## Calculated values of Debye temperature, Poisson's ratio, volume per atom and elastic constant C11, crystals of three elements

For 10 crystals of three elements, the Debye temperature, Poisson's ratio, volume per atom and elastic constant C11 were calculated with LDA in the unnamed plane-wave code. The results are given below.

| crystal | structure | elastic Debye temperature (K) | Poisson's ratio | volume per atom (Å³) | C11 (GPa) |
|---|---|---|---|---|---|
| Zn2TeSe | P-4m2 | 253.8 | 0.30 | 24.185 | 107.8 |
| Sc2AlCo | P4/mmm | 406.0 | 0.32 | 16.172 | 152.2 |
| AlRu2Mo | Heusler | 445.3 | 0.34 | 13.608 | 379.5 |
| ReMoO6 | P4/mmm | 655.3 | 0.28 | 13.105 | 421.5 |
| Hf4CN2 | I4/mmm | 432.6 | 0.27 | 13.002 | 457.8 |
| MnCo2Sb | Heusler | 303.6 | 0.40 | 12.534 | 208.4 |
| LiNiCu2 | P4/mmm | 402.0 | 0.33 | 10.523 | 182.6 |
| MnCo2Si | Heusler | 593.4 | 0.30 | 10.438 | 367.2 |
| Zn6SnO8 | Fm-3m | 472.1 | 0.33 | 10.240 | 229.9 |
| ScAlO3 | R-3 | 789.8 | 0.30 | 9.720 | 388.2 |

Across the table, Hf4CN2 is at the top end of the elastic constant C11 range with 457.8 GPa, and Zn2TeSe is at the bottom end with 107.8 GPa. Crystals with a higher Debye temperature tend to have a higher elastic constant C11 as well, though not without exception.

One exception is MnCo2Si compared with Hf4CN2. Its Debye temperature of 593.4 K exceeds the 432.6 K of Hf4CN2, while its elastic constant C11 of 367.2 GPa is lower than the 457.8 GPa of Hf4CN2. Sc2AlCo and MnCo2Sb also run against the tendency. The Debye temperature of Sc2AlCo is higher, at 406.0 K compared with 303.6 K, but its elastic constant C11, 152.2 GPa, is lower than that of MnCo2Sb (208.4 GPa).